# Data for crystals of space group Pm-3m: longitudinal speed of sound, elastic constant C11 and volume per atom

The 6 crystals of space group Pm-3m below are listed with their longitudinal speed of sound, elastic constant C11 and volume per atom, computed by MACE-MPA-0 in MACE.

| crystal | longitudinal speed of sound (km/s) | C11 (GPa) | volume per atom (Å³) |
|---|---|---|---|
| Te | 2.92 | 74 | 32.6 |
| Ca3BiN | 4.66 | 97 | 23.8 |
| Mg4Se3S | 5.66 | 119 | 20.1 |
| Ti3AuC | 5.80 | 297 | 14.3 |
| GaFe3N | 5.86 | 274 | 10.6 |
| Hf3TiC4 | 7.01 | 553 | 12.1 |

Hf3TiC4 has the highest longitudinal speed of sound in the table, 7.01 km/s. The lowest is that of Te, 2.92 km/s. Crystals with a higher longitudinal speed of sound tend to have a smaller volume per atom. An exception is Hf3TiC4: its longitudinal speed of sound is higher than that of GaFe3N (7.01 km/s against 5.86 km/s), yet its volume per atom is larger (12.1 Å³ against 10.6 Å³).